**Minimum direct gap, effective electron mass and effective hole mass of crystals that contain beryllium, computed values**

The minimum direct gap, effective electron mass and effective hole mass of the 11 crystals that contain beryllium in the following table are calculated values, obtained with PBE as implemented in Quantum ESPRESSO.

<table>
<tr><th>crystal</th><th>structure</th><th>minimum direct gap (eV)</th><th>electron mass (mₑ)</th><th>hole mass (mₑ)</th></tr>
<tr><td>RbBe2BO3F2</td><td>R32</td><td>5.96</td><td>0.56</td><td>2.68</td></tr>
<tr><td>BeCd2HgTe4</td><td>Pm</td><td>0.56</td><td>0.06</td><td>0.14</td></tr>
<tr><td>Y2BeAs2Te</td><td>P-6m2</td><td>1.54</td><td>0.56</td><td>0.30</td></tr>
<tr><td>Be3CdSe3S</td><td>R3m</td><td>2.59</td><td>0.28</td><td>0.46</td></tr>
<tr><td>BeAl2O4</td><td>Pnma</td><td>6.13</td><td>0.42</td><td>1.15</td></tr>
<tr><td>ZnBe3Te2S2</td><td>R3m</td><td>1.65</td><td>0.26</td><td>0.35</td></tr>
<tr><td>ZnBeTeSe</td><td>P3m1</td><td>1.30</td><td>0.15</td><td>0.33</td></tr>
<tr><td>BeTe</td><td>zinc blende</td><td>3.65</td><td>0.35</td><td>0.28</td></tr>
<tr><td>Be2Cd3S5</td><td>R3m</td><td>1.58</td><td>0.20</td><td>0.47</td></tr>
<tr><td>BeS</td><td>zinc blende</td><td>5.61</td><td>0.37</td><td>0.47</td></tr>
<tr><td>BeCd2SeS2</td><td>P3m1</td><td>1.47</td><td>0.16</td><td>0.35</td></tr>
</table>

The effective electron mass and the minimum direct gap tend to rise together: where the effective electron mass is larger, the minimum direct gap is mostly larger too. Y2BeAs2Te and BeTe go against this: Y2BeAs2Te has the larger effective electron mass of the two (0.56 mₑ against 0.35 mₑ), yet its minimum direct gap is smaller (1.54 eV against 3.65 eV). Averaged over the 5 entries that contain tellurium, the minimum direct gap is 1.74 eV, compared with 3.89 eV for the rest. At one end of the range stands BeAl2O4, whose minimum direct gap of 6.13 eV is the largest in the table, and at the other end BeCd2HgTe4, with 0.56 eV.